**Table of mean nearest-neighbour distance and density for elemental crystals**

For 10 elemental crystals, the mean nearest-neighbour distance and density were computed with rSCAN, using GPAW 26.7.0. The results are given in the table.

| crystal | mean nearest-neighbour distance (Å) | density (g/cm³) |
|---|---|---|
| Nb (bcc) | 2.85 | 8.63 |
| W (bcc) | 2.75 | 19.17 |
| In (fcc) | 3.33 | 7.28 |
| La (bcc) | 3.68 | 6.01 |
| Pt (fcc) | 2.79 | 21.08 |
| Si (diamond) | 2.36 | 2.32 |
| Au (bcc) | 2.85 | 18.37 |
| C (diamond) | 1.54 | 3.56 |
| Al (fcc) | 2.83 | 2.80 |
| Mo (bcc) | 2.73 | 10.21 |

Looking at the density column, the largest value is 21.08 g/cm³ for Pt and the smallest is 2.32 g/cm³ for Si. We see no clear trend connecting the mean nearest-neighbour distance to the density here.